**The density and volume per atom of crystals that contain hafnium**

None of the values in this table are measured. The density and volume per atom of these 10 crystals that contain hafnium come from PBE+U calculations carried out in SIESTA. Do not confuse the mean atomic mass with the calculated values. It is taken from the formula.

```
crystal,structure,density (g/cm³),mean atomic mass (u),volume per atom (Å³)
HfTi3O8,Cmmm,5.46,37.51,11.4
ZrHfTi2O8,P2,5.14,41.12,13.3
HfSiO4,C2,3.39,45.10,22.1
HfTiO4,I-4m2,6.08,48.39,13.2
ZrHf2TiO8,C222,6.24,52.01,13.8
HfGeO4,Cmmm,7.62,52.52,11.5
HfGeO4,I-4m2,6.76,52.52,12.9
ZrHfO4,Pmmn,8.05,55.62,11.5
Ba2HfTiO6,Amm2,6.96,59.70,14.2
HfGeO3,Amm2,6.97,59.82,14.3
```

You will see that mean atomic mass and density tend to rise together: where the mean atomic mass is higher, the density is mostly higher as well. The tendency does not hold everywhere. Take HfSiO4 and HfTi3O8: HfSiO4 has the higher mean atomic mass, 45.10 u against 37.51 u, but its density of 3.39 g/cm³ is lower than the 5.46 g/cm³ of HfTi3O8. Although the atoms of HfSiO4 are heavier than those of HfTi3O8, HfSiO4 is the less dense of the two. This comes from the volume per atom: 22.1 Å³ for HfSiO4 against 11.4 Å³ for HfTi3O8. Since density is mass per volume, the larger volume outweighs the larger mass.